## Maximum zone-centre phonon frequency without LO shift and volume per atom for a set of crystals of three elements

PET-OMAD-S calculations performed in UPET provide the maximum zone-centre phonon frequency without LO shift and volume per atom of the 8 crystals of three elements collected here.

| crystal | structure | max. phonon at Γ, no LO shift (cm⁻¹) | volume per atom (Å³) |
|---|---|---|---|
| Zn3BeS4 | P3m1 | 583.17 | 18.0 |
| Zr3Si3N8 | R3 | 878.37 | 11.6 |
| InBN2 | R3m | 1147.67 | 10.5 |
| CdPb5S6 | C2/m | 236.95 | 24.7 |
| Hf3CN2 | P6_322 | 690.67 | 11.7 |
| SiGe5Pb4 | Imm2 | 308.34 | 29.3 |
| LaPd2As2 | I4/mmm | 237.67 | 19.1 |
| BaClF | half-Heusler | 198.01 | 26.5 |

Volume per atom and maximum zone-centre phonon frequency without LO shift are negatively correlated in this set: crystals whose volume per atom is larger mostly have a lower maximum zone-centre phonon frequency without LO shift. SiGe5Pb4 and CdPb5S6 run counter to this tendency. With 29.3 Å³, SiGe5Pb4 has a larger volume per atom than CdPb5S6 with 24.7 Å³, but a higher maximum zone-centre phonon frequency without LO shift: 308.34 cm⁻¹ compared with 236.95 cm⁻¹. With 29.3 Å³, SiGe5Pb4 has the largest volume per atom of all entries, whereas the volume per atom of InBN2, 10.5 Å³, is the smallest.